This brief collects calculated values of volume per atom and minimum optical phonon frequency for 19 crystals that contain gallium. All calculations were done with PBEsol in the unnamed code.

```
crystal       structure  volume per atom (Å³)  min. optical phonon at Γ (cm⁻¹)
ScGaSiGeO7           P1                 11.30                           124.43
GaAuSiSe4           I-4                 24.16                            33.30
Al2GaB2N5           R3m                  8.83                           112.13
Al2Ga2As3P        P-4m2                 22.12                            69.50
GaAl3N4             R3m                 10.71                           124.85
Ga2BSbAs2          P3m1                 21.04                            54.03
AlGa7As8          P-4m2                 22.68                            42.12
GaIn3Sb2As2       P-4m2                 29.86                            27.19
GaIn2As3          I-4m2                 26.28                            48.42
GaAlSb2          Pmn2_1                 28.83                            39.64
Al3Ga2InAs6          Pm                 23.60                            44.72
Al7GaAs8          P-4m2                 22.82                            76.83
Ga3AlN4             R3m                 11.15                           103.19
AlGaInP3         P6_3mc                 21.92                            37.97
AlGaNi2         Heusler                 11.76                           159.91
Ga2In4Sb3As3       P3m1                 29.47                            24.37
YGa2InO6          P-3m1                 11.91                            90.24
Al2GaSb2As         P3m1                 26.78                            42.15
GaNi7P2          I4/mmm                 11.31                           119.24
```

Of all entries, Ga2In4Sb3As3 shows the lowest minimum optical phonon frequency, 24.37 cm⁻¹, while AlGaNi2 shows the highest, 159.91 cm⁻¹. Crystals with a higher minimum optical phonon frequency tend to have a smaller volume per atom.

One exception is GaIn2As3. Its minimum optical phonon frequency of 48.42 cm⁻¹ is higher than the 37.97 cm⁻¹ of AlGaInP3, but its volume per atom, 26.28 Å³, is larger than that of AlGaInP3, 21.92 Å³. Taking only the 3 crystals that contain nitrogen, the minimum optical phonon frequency averages 113.39 cm⁻¹. The remaining crystals average 64.63 cm⁻¹.